# Calculated elastic constant C13 and volume per atom of crystals of three elements

Each row gives one of 12 crystals of three elements. The columns hold the elastic constant C13 and volume per atom, as calculated with SevenNet-0 in SevenNet.

```
crystal    structure  C13 (GPa)  volume per atom (Å³)
AlIn2Bi3        P3m1         23                38.144
GaIn2Sb3        P3m1         27                34.378
Ca2Hg3Si        R-3m         35                24.307
Sc3C2F         P-3m1         73                13.075
Al3NiAg         P3m1         87                15.805
Zn3Cu2O5         R3m         92                12.122
Co3Pt4Sn4       P3m1        121                16.772
Zr2SN           R-3m        124                15.348
Sc3GaN4         R-3m        130                10.959
PdRuGe        P4/nmm        151                15.266
Al4Ni3Ru      P4/mmm        161                12.464
Ti2NbN3        P-3m1        217                10.133
```

The elastic constant C13 ranges from 23 GPa for AlIn2Bi3 to 217 GPa for Ti2NbN3. Sorting by elastic constant C13 roughly sorts by volume per atom in the opposite direction. The match is not exact. Compare Co3Pt4Sn4 with Sc3C2F. The elastic constant C13 of Co3Pt4Sn4 is higher, at 121 GPa versus 73 GPa. Its volume per atom, at 16.772 Å³ versus 13.075 Å³, is larger all the same.